**The distance to the site's neighbours and change in volume per atom of point defects in crystals that contain arsenic**

Using UPET and PET-OMat-S, we calculated the distance to the site's neighbours and change in volume per atom for 9 point defects in crystals that contain arsenic, and the table shows the results.

```
crystal	crystal structure	defect	mean distance to neighbours (Å)	change in volume (%)
AlGaAsP	R3m	Fe-doped, cell of 28 atoms	2.367	-0.59
Al2Ga2As3P	Pm	Si-doped, cell of 32 atoms	2.377	-0.46
GaAl3As4	P2/m	Si-doped, cell of 32 atoms	2.602	-0.28
Sr2AgPtAs2	P-6m2	Au-doped, cell of 24 atoms	2.553	-0.13
AlGaSbAs	Pm	12.5% Ge	2.596	0.34
Al2SbAs	P-4m2	12.5% Hg	2.715	2.02
Al2Ga2AsP3	Pm	25% Pb, +3.6% biaxial strain in the (100) plane	2.667	2.21
In6SbAs2P3	P31m	16.7% Pb	2.812	3.91
Al5GaAs6	Cm	20% Pb	2.780	7.17
```

The change in volume per atom generally follows the distance to the site's neighbours. Crystals with a larger distance to the site's neighbours mostly show a larger change in volume per atom, even if not all of them do. Compare Si-doped GaAl3As4 with Au-doped Sr2AgPtAs2. Si-doped GaAl3As4 has a larger distance to the site's neighbours, 2.602 Å against 2.553 Å, and still its change in volume per atom, at -0.28 %, is smaller than that of Au-doped Sr2AgPtAs2, at -0.13 %. Of all the crystals here, Al5GaAs6 with 20% Pb has the largest change in volume per atom (7.17 %) and Fe-doped AlGaAsP the smallest (-0.59 %).